For 13 crystals that contain silver, mean nearest-neighbour distance and density were calculated with VASP at the r2SCAN+rVV10 level, and the results are collected below. As for the mean atomic mass, it is given by the formula rather than computed.

```
crystal     structure  mean nearest-neighbour distance (Å)  density (g/cm³)  mean atomic mass (u)
Ag2Te          P2_1/c                                2.854            8.415                114.45
Ag2Te          I4/mmm                                2.884            7.766                114.45
Ag2Te            Cmce                                2.868            8.105                114.45
AgRu          WC type                                2.706           11.435                104.47
Ag3Pd      Cu3Au type                                2.851           10.892                107.51
AgAu           P4/mmm                                2.869           14.788                152.42
AgBr        rock salt                                2.870            6.596                 93.89
LaAg        CsCl type                                3.286            7.502                123.39
TiCu4Ag         F-43m                                2.539            8.686                 68.32
Cu7AgO4          P2/m                                1.858            6.431                 51.39
LiAg           P4/mmm                                2.706            6.251                 57.41
Ag2O     antifluorite                                2.458            8.413                 77.25
Li2AlAg       Heusler                                2.689            4.126                 37.18
```

The largest mean nearest-neighbour distance in the table belongs to LaAg, at 3.286 Å, and the smallest to Cu7AgO4, at 1.858 Å. As a rule, a larger mean nearest-neighbour distance goes along with a higher mean atomic mass in this table. Against this trend, AgBr has a larger mean nearest-neighbour distance than Ag2Te (P2_1/c) (2.870 Å and 2.854 Å), but its mean atomic mass of 93.89 u is lower than the 114.45 u of Ag2Te (P2_1/c). Close in mean nearest-neighbour distance, at 2.869 Å and 2.870 Å, AgAu and AgBr still lie well apart in mean atomic mass, with 152.42 u and 93.89 u.